This entry collects 10 crystals that contain cadmium. For each one I list the electronic permittivity, birefringence and minimum optical phonon frequency, calculated in VASP at the PBE level.

| crystal | structure | electronic relative permittivity | birefringence, extraordinary less ordinary index | min. optical phonon at Γ (cm⁻¹) |
|---|---|---|---|---|
| LiCdPO4 | I-4 | 2.777 | 0.0153 | 132.0 |
| CaCdF4 | R-3m | 2.512 | −0.0063 | 106.4 |
| CdCO3 | R-3c | 3.322 | −0.2536 | 94.9 |
| CdPbF4 | P4/mmm | 3.158 | 0.0141 | 75.2 |
| Sc2CdS4 | I-4 | 5.145 | 0.0214 | 68.3 |
| Zn6BeCdS8 | P-42m | 5.886 | −0.0037 | 56.5 |
| CdSnF4 | R-3m | 3.422 | 0.0324 | 56.2 |
| K2CdSe2O6 | R-3m | 3.151 | −0.2163 | −51.5 |
| RbKCd2F6 | Fm-3m | 2.339 | 0.0000 | −77.7 |
| Zn3CdF8 | Pm-3m | 2.826 | 0.0000 | −187.1 |

Of all rows, LiCdPO4 shows the highest minimum optical phonon frequency, at 132.0 cm⁻¹. The lowest minimum optical phonon frequency belongs to Zn3CdF8, at −187.1 cm⁻¹. The birefringence does not follow the minimum optical phonon frequency in any obvious way here. A note on the phonon frequencies: I list imaginary frequencies as negative numbers. Where one appears, the structure is not stable in this form.